For 16 crystals of four elements, the band gap and mean nearest-neighbour distance were calculated with r2SCAN in VASP, and the table gathers the results. Mean atomic masses are fixed by the formula alone and are not outputs of the calculations.

| crystal | mean atomic mass (u) | band gap (eV) | mean nearest-neighbour distance (Å) |
|---|---|---|---|
| MgVAsO6 (Cm) | 27.35 | 2.5 | 1.73 |
| Ti2WSiO8 (Pm) | 36.30 | 0.0 | 1.86 |
| Ti2NbWO8 (C222) | 41.71 | 0.0 | 1.97 |
| Hf2GeSnO8 (Imm2) | 56.36 | 2.7 | 1.97 |
| RbV2BiO6 (I-42m) | 49.23 | 0.0 | 2.07 |
| ZrHfTiO6 (P3m1) | 45.95 | 2.3 | 2.11 |
| MgZn4CdO6 (P2/m) | 41.19 | 1.3 | 2.14 |
| CaSn2PbO6 (P4/mmm) | 58.07 | 2.4 | 2.19 |
| YScAlN3 (Cm) | 33.81 | 0.8 | 2.19 |
| Sc6AlInN8 (P2) | 32.72 | 1.1 | 2.20 |
| Nb4VC2N3 (P-6m2) | 48.86 | 0.0 | 2.21 |
| CuGeAsS (R3m) | 60.79 | 0.0 | 2.28 |
| BaPdS2O (Cmcm) | 64.77 | 0.0 | 2.28 |
| CdCu2SnS4 (I-42m) | 60.81 | 0.3 | 2.36 |
| BaCaPI (Pmm2) | 83.82 | 0.9 | 2.94 |
| Cs6CuAgO2 (P-6m2) | 100.09 | 1.7 | 3.07 |

As a rule, though not without exceptions, the mean atomic mass is higher where the mean nearest-neighbour distance is larger. One pair that goes against it is Sc6AlInN8 and Hf2GeSnO8. Although Sc6AlInN8 has the larger mean nearest-neighbour distance, 2.20 Å compared with 1.97 Å, its mean atomic mass of 32.72 u is lower than the 56.36 u of Hf2GeSnO8. The largest mean nearest-neighbour distance in the table belongs to Cs6CuAgO2, at 3.07 Å, and the smallest mean nearest-neighbour distance to MgVAsO6, at 1.73 Å.